For 10 crystals of four elements, the Poisson's ratio, transverse speed of sound and mean nearest-neighbour distance were calculated with PET-OMat-S using UPET. The results are given below.

```
crystal      structure  Poisson's ratio  transverse speed of sound (km/s)  mean nearest-neighbour distance (Å)
Zn3Cd2HgS6          P1            0.327                              2.17                                2.412
Nb3AlRhMo3        Pmm2            0.303                              3.20                                2.600
CoNiRhRu            Pm            0.294                              3.15                                2.518
In2CdSnAs4       I-42m            0.288                              2.07                                2.671
SrTiNi2As2         R3m            0.283                              2.65                                2.463
Al2In4Sb3P3       P3m1            0.272                              2.40                                2.601
Al7As2P3N2        Imm2            0.267                              4.12                                2.227
Al2Ga2InP5         R3m            0.254                              3.53                                2.395
Hf2TiCN2          P3m1            0.225                              3.85                                2.214
MnFeCoNi          Pmm2            0.165                              3.43                                2.445
```

As a rule, though with exceptions, the crystals with a larger mean nearest-neighbour distance have a lower transverse speed of sound. The tendency does not hold for Nb3AlRhMo3 and Zn3Cd2HgS6. Although Nb3AlRhMo3 has the larger mean nearest-neighbour distance, 2.600 Å compared with 2.412 Å, its transverse speed of sound of 3.20 km/s is higher than the 2.17 km/s of Zn3Cd2HgS6.